### Calculated volume per atom and density for crystals that contain gallium

This table lists the volume per atom and density of 10 crystals that contain gallium, calculated with SevenNet-l3i5+D3(BJ) in SevenNet. Unlike the other columns, the mean atomic mass is obtained from the formula alone.

```
crystal     structure  volume per atom (Å³)  mean atomic mass (u)  density (g/cm³)
GaSeBr7            Pc                33.664                  78.7             3.88
LiGaSe2        Pna2_1                22.913                  58.7             4.25
Sc3GaN4         P-3m1                12.685                  32.6             4.26
GaTeCl           Pnnm                29.038                  77.6             4.44
Sc3GaO6            R3                11.245                  30.1             4.44
GaAlAs2        Pmn2_1                22.939                  61.6             4.46
Ga6TeSe2S3         Cm                24.183                  66.7             4.58
Ga4Se3S            Cm                23.773                  68.5             4.78
LiGaO2         P4/mmm                 8.401                  27.2             5.37
Ga2InSb2As      I-4m2                28.550                  95.5             5.55
```

GaSeBr7 shows the largest volume per atom in the set, 33.664 Å³, while LiGaO2 shows the smallest, 8.401 Å³. Across the table, the volume per atom mostly rises with the mean atomic mass, though not in every case. One case that departs from this is Ga4Se3S, whose mean atomic mass of 68.5 u exceeds the 66.7 u of Ga6TeSe2S3, while its volume per atom of 23.773 Å³ is smaller than the 24.183 Å³ of Ga6TeSe2S3. Of the crystals listed, 4 contain selenium. Their mean volume per atom is 26.133 Å³, against 18.810 Å³ for the remainder.